## The Young's modulus, elastic constant C11 and transverse speed of sound of crystals that contain zinc from calculation

The table lists the Young's modulus, elastic constant C11 and transverse speed of sound of 14 crystals that contain zinc. All values were calculated with SevenNet-0 in SevenNet 0.13.0.

| crystal | structure | Young's modulus (GPa) | C11 (GPa) | transverse speed of sound (km/s) |
|---|---|---|---|---|
| LaZnGa | P-6m2 | 29 | 87.4 | 1.3 |
| ZnAl3 | P6_3/mmc | 39 | 94.9 | 1.9 |
| BaZnNF | P4/nmm | 52 | 86.4 | 1.8 |
| Zn5HgSe2S4 | P3m1 | 60 | 91.4 | 2.1 |
| Ca3ZnSe4 | Pm-3m | 65 | 94.9 | 2.5 |
| MgZn6CdS8 | P-42m | 71 | 89.0 | 2.7 |
| ZnCdO2 | R3m | 71 | 144.2 | 2.1 |
| ZnSnBi2O6 | R3 | 73 | 165.2 | 1.8 |
| Mg3ZnSe4 | Pm-3m | 84 | 105.2 | 2.7 |
| Zn4SiSnO8 | I-4 | 85 | 133.2 | 2.5 |
| CaZnFe4O8 | R3m | 139 | 217.5 | 3.4 |
| ZnSnO3 | R3c | 173 | 281.4 | 3.1 |
| Sc3Zn2AlO8 | R-3m | 178 | 248.2 | 4.0 |
| MgZnSi2O6 | R3 | 226 | 396.1 | 4.5 |

The highest elastic constant C11 in the table belongs to MgZnSi2O6, with 396.1 GPa. The lowest belongs to BaZnNF, with 86.4 GPa. In most pairs of crystals, the one with the higher elastic constant C11 also has the higher Young's modulus. An exception appears with ZnAl3 and MgZn6CdS8. With 94.9 GPa, ZnAl3 has the higher elastic constant C11, while MgZn6CdS8 has 89.0 GPa. The Young's modulus of ZnAl3, 39 GPa, is lower than the 71 GPa of MgZn6CdS8. Split the table into the 7 crystals that contain oxygen and the others. The mean elastic constant C11 is 226.5 GPa in the first group. It is 92.7 GPa in the second.